### Computed minimum direct gap and effective electron mass of crystals that contain lithium

Below are 6 crystals that contain lithium with their minimum direct gap and effective electron mass. The values were calculated with PBE+D3(BJ), using VASP 6.6.1. These values rest on structures relaxed with PBE. The mean atomic masses are taken from the formulas and were not calculated.

```
crystal       structure  mean atomic mass (u)  minimum direct gap (eV)  electron mass (mₑ)
SrLi8MgB4O12       P2/m                  15.5                      4.7                0.58
SrCaLi8B4O12       P2/m                  16.1                      4.6                0.60
SrLi8CdB4O12       P2/m                  18.9                      3.6                0.72
BaSrLi8B4O12       Cmmm                  19.8                      4.1                0.62
Li2GeO3          Cmc2_1                  22.4                      3.7                0.53
LiAgF2             R-3m                  38.2                      3.0                1.06
```

In most cases, the crystal with the higher mean atomic mass has the smaller minimum direct gap. An exception is BaSrLi8B4O12: its mean atomic mass is higher than that of SrLi8CdB4O12 (19.8 u against 18.9 u), yet its minimum direct gap is larger (4.1 eV against 3.6 eV). The minimum direct gap ranges from 3.0 eV for LiAgF2 to 4.7 eV for SrLi8MgB4O12.